The entries of the following table give the energy above the bulk and band gap of 10 single layers, as computed with vdW-DF-cx in SIESTA 5.4.2.

| crystal | energy above the bulk (J/m²) | band gap (eV) |
|---|---|---|
| PbIF | 0.3 | 2.26 |
| Pt3Te2Se4 | 0.6 | 0.00 |
| WSeS | 0.4 | 1.83 |
| GeSb2Te2Se2 | 0.4 | 0.19 |
| CoO2 | 0.5 | 0.00 |
| GaInSe2 | 0.3 | 1.64 |
| SnTeS | 0.4 | 0.00 |
| SnBiSbTe4 | 0.4 | 0.81 |
| Sn3S2 | 0.5 | 0.00 |
| In2BiSb | 0.8 | 0.00 |

On the whole, the band gap runs against the energy above the bulk, with crystals of higher energy above the bulk mostly showing a smaller band gap. The trend does not hold for every pair. For WSeS the energy above the bulk is 0.4 J/m², higher than the 0.3 J/m² of GaInSe2, but the band gap of WSeS is 1.83 eV, which is larger than the 1.64 eV found for GaInSe2.